Computed formation energy and mean nearest-neighbour distance for crystals of space group R32

For 7 crystals of space group R32, the formation energy and mean nearest-neighbour distance were obtained from SevenNet-0 calculations in SevenNet and are collected in the following table. No calculation is involved in the mean atomic mass, which is fixed by the formula of each compound.

| crystal | mean atomic mass (u) | formation energy (eV/atom) | mean nearest-neighbour distance (Å) |
|---|---|---|---|
| ScAlO3 | 24 | -3.25 | 1.972 |
| SrZrAl2O6 | 33 | -3.02 | 1.975 |
| NaLiNb2O6 | 31 | -2.44 | 2.052 |
| Sc2GaInO6 | 37 | -2.60 | 2.060 |
| Zr3O | 72 | -1.38 | 2.283 |
| V3Cr3Si2 | 46 | -0.51 | 2.368 |
| CoNi2Rh3 | 81 | 0.07 | 2.580 |

Crystals with a larger mean nearest-neighbour distance tend to have a higher formation energy as well. Contrary to this tendency, Sc2GaInO6 has a larger mean nearest-neighbour distance than NaLiNb2O6 (2.060 Å against 2.052 Å), while its formation energy is lower (-2.60 eV/atom against -2.44 eV/atom). The largest mean nearest-neighbour distance in the table is found for CoNi2Rh3 (2.580 Å), and the smallest for ScAlO3 (1.972 Å).